# Elemental crystals: volume per atom and density

Each of the 16 elemental crystals below appears with its volume per atom and density, computed with WC in SIESTA.

```
crystal,structure,volume per atom (Å³),density (g/cm³)
Ca,bcc,39.144,1.700
Na,hcp,36.482,1.046
La,P6_3/mmc,34.597,6.667
Sn,R-3,30.740,6.413
Sn,Cmce,30.335,6.498
In,Cmce,28.702,6.643
Si,diamond,20.390,2.287
Li,fcc,19.956,0.578
Ga,Cmce,19.581,5.913
Al,hcp,16.277,2.752
Rh,hcp,13.715,12.459
Ru,fcc,13.528,12.406
Ru,hcp,13.489,12.442
Ni,bcc,10.591,9.202
Ni,fcc,10.479,9.301
Fe,hcp,9.890,9.376
```

In general, a higher density goes with a smaller volume per atom in this table, though not in every case. Compared with Li, La has the higher density (6.667 g/cm³ against 0.578 g/cm³), but its volume per atom, 34.597 Å³, is larger than the 19.956 Å³ of Li. The higher density of La comes from the mean atomic mass, 139 u compared with 7 u for Li. This outweighs its larger volume per atom. The density ranges from 0.578 g/cm³ for Li to 12.459 g/cm³ for Rh.